Below are the Debye temperature, lattice parameter a, maximum atomic spin moment and elastic constant C33 of 10 crystals of space group R-3. All values were calculated with PBE using the unnamed code.

| crystal | elastic Debye temperature (K) | a (Å) | max. spin moment of an atom (μB) | C33 (GPa) |
|---|---|---|---|---|
| MgMnO3 | 707 | 4.9815 | 2.45 | 264 |
| MgCoO3 | 667 | 4.9438 | 0.68 | 253 |
| MnNiO3 | 654 | 4.9086 | 2.25 | 283 |
| TiNiO3 | 609 | 5.0628 | 1.52 | 252 |
| MgCuO3 | 578 | 5.0650 | 0.42 | 206 |
| TiMnO3 | 541 | 5.1611 | 3.95 | 217 |
| MnCoO3 | 483 | 4.8920 | 2.34 | 276 |
| HfNiO3 | 416 | 5.3414 | 1.57 | 219 |
| HfCoO3 | 354 | 5.3576 | 2.49 | 211 |
| La2FeBiO6 | 318 | 6.0529 | 3.77 | 144 |

MnNiO3 comes out on top for elastic constant C33 with 283 GPa, while La2FeBiO6 sits at the bottom with 144 GPa. Where the lattice parameter a is larger, the elastic constant C33 is usually lower. The trend does not hold for HfNiO3 compared with MgCuO3. With 5.3414 Å against 5.0650 Å, HfNiO3 has the larger lattice parameter a, but its elastic constant C33 of 219 GPa is higher than that of MgCuO3, which is 206 GPa. Splitting the table, we find a mean elastic constant C33 of 260 GPa for the 4 crystals that contain manganese and 214 GPa for the others.